## Crystals of four elements: band gaps

For 16 crystals of four elements, band gaps were calculated with SCAN using GPAW. The results are given below. All structures were first relaxed with r2SCAN and then used as input. Mean atomic mass is given for reference and is fixed by the formula of each crystal.

```
crystal       structure  mean atomic mass (u)  band gap (eV)
SiGeN2O              Cc                  28.9           4.46
La2YTaO7           Cmmm                  60.0           3.76
LaYAl2O6         P4/mmm                  37.8           3.68
Rb2Li2SeS          P4mm                  49.3           3.12
BaHfAl2O6        P4/mmm                  46.6           2.42
ZnBeTeS              Cm                  58.5           2.05
Mg3Zn2CdO6           Pm                  34.3           1.60
GaBPN            Pmn2_1                  31.4           1.27
GaBSbAs             R3m                  69.3           0.88
Ga4SbAsP2         P-42m                  67.2           0.55
AlGaSbP            P3m1                  62.4           0.00
Al7NiPt2Ru4        P4mm                  74.4           0.00
HfVW2Si4           Pmm2                  88.7           0.00
Ga2In4Sb3As3      P-4m2                  99.1           0.00
NiPtIr2Si4           Pm                  93.8           0.00
GaInAsN             R3m                  68.4           0.00
```

Separating the 5 crystals that contain oxygen from the others gives mean band gaps of 3.18 eV and 0.72 eV, respectively. A larger band gap mostly goes with a lower mean atomic mass in this table. The tendency does not hold for La2YTaO7 compared with GaBPN. With band gap values of 3.76 eV and 1.27 eV, their mean atomic masses are 60.0 u and 31.4 u, so the mean atomic mass of La2YTaO7 is higher. A second exception is Rb2Li2SeS against Mg3Zn2CdO6: the band gap of Rb2Li2SeS is larger (3.12 eV against 1.60 eV), yet its mean atomic mass is higher (49.3 u against 34.3 u).